Electron affinity and minimum direct gap of sheets that contain selenium

The electron affinity and minimum direct gap below were calculated for 10 sheets that contain selenium with optB88-vdW, using VASP. All crystal structures had been relaxed with another method, PBE+D3(BJ), before these runs.

| crystal | form | electron affinity (eV) | minimum direct gap (eV) |
|---|---|---|---|
| InSe | single layer | 4.654 | 1.669 |
| PtSe2 | 2 layers | 4.876 | 0.765 |
| Bi2Se3 | 2 layers | 5.308 | 0.529 |
| Ta2GaBiSe8 | single layer | 5.434 | 0.498 |
| WSe2 | 5 layers | 4.110 | 1.589 |
| ZrHf2Se6 | 4 layers | 5.396 | 1.169 |
| Sb2Se3 | single layer | 5.031 | 0.942 |
| WMoTe2Se2 | single layer | 3.831 | 1.307 |
| PtSnSe4 | 2 layers | 5.058 | 0.706 |
| WMoSe4 | 3 layers | 4.209 | 1.229 |

- On the whole, the electron affinity is smaller where the minimum direct gap is larger.
- InSe and WMoTe2Se2 are an exception. With 1.669 eV against 1.307 eV, InSe has the larger minimum direct gap, yet its electron affinity of 4.654 eV is larger than the 3.831 eV of WMoTe2Se2.
- Likewise, ZrHf2Se6 has a larger minimum direct gap than PtSe2 (1.169 eV against 0.765 eV), yet its electron affinity is larger, at 5.396 eV against 4.876 eV.